Table of transverse speed of sound and volume per atom for crystals of space group Cmmm

I ran PBEsol calculations in the unnamed plane-wave code for 12 crystals of space group Cmmm and collected their transverse speed of sound and volume per atom in the table below.

| crystal | transverse speed of sound (km/s) | volume per atom (Å³) |
|---|---|---|
| TaNbAl10Pt4 | 2.680 | 15.13 |
| ZrHfO4 | 3.670 | 12.60 |
| LuGaB4 | 3.659 | 9.94 |
| Ti6CoNi2W3 | 2.547 | 14.30 |
| CaSnS2 | 2.877 | 23.12 |
| SnPb5Se2S4 | 2.010 | 26.22 |
| V5Au | 2.877 | 13.54 |
| TaSbO4 | 2.856 | 13.45 |
| TaW7 | 2.731 | 15.89 |
| HfTa | 1.554 | 19.21 |
| Ti6Co2NiW3 | 2.574 | 14.22 |
| Mg3ZnO4 | 4.870 | 9.44 |

I see a tendency for the transverse speed of sound to run against the volume per atom: where the volume per atom is larger, the transverse speed of sound is mostly lower. I find that CaSnS2 and Ti6Co2NiW3 break the tendency. CaSnS2 has the larger volume per atom (23.12 Å³ to 14.22 Å³), while its transverse speed of sound, 2.877 km/s, is higher than that of Ti6Co2NiW3, 2.574 km/s. The 3 crystals that contain oxygen have a mean transverse speed of sound of 3.799 km/s. For the others the mean is 2.612 km/s.